So far, 9 crystals that contain molybdenum have been calculated with LDA in GPAW 26.7.0, and their minimum direct gaps are listed in the table. Before these calculations, all structures were relaxed with PBEsol. The column of mean atomic masses follows from each formula and needs no calculation.

| crystal | structure | mean atomic mass (u) | minimum direct gap (eV) |
|---|---|---|---|
| MoTeO6 | P4/mbm | 39.94 | 0.28 |
| WMoO6 | P42_12 | 46.97 | 0.42 |
| W3MoO12 | P4 | 52.47 | 0.69 |
| HfMoO5 | I4mm | 50.63 | 0.85 |
| Ca2ZnMoO6 | I4/m | 33.75 | 2.12 |
| Ba2ZnMoO6 | Fm-3m | 53.20 | 2.35 |
| Sr2ZnMoO6 | I4/m | 43.26 | 2.40 |
| Al6MoO12 | R-3 | 23.68 | 2.48 |
| ZrWMoO8 | Cm | 45.36 | 2.74 |

Here, minimum direct gap seems unrelated to mean atomic mass. Taking the 3 crystals that contain zinc separately, their mean minimum direct gap is 2.29 eV, and that of the others 1.24 eV. Similar mean atomic masses do not mean similar minimum direct gaps, as W3MoO12 and Ba2ZnMoO6 show with 52.47 u and 53.20 u against 0.69 eV and 2.35 eV. Ranked by minimum direct gap, ZrWMoO8 stands at the top with 2.74 eV and MoTeO6 at the bottom with 0.28 eV.

These calculations leave open whether all the crystals can be made, and some are known only on paper.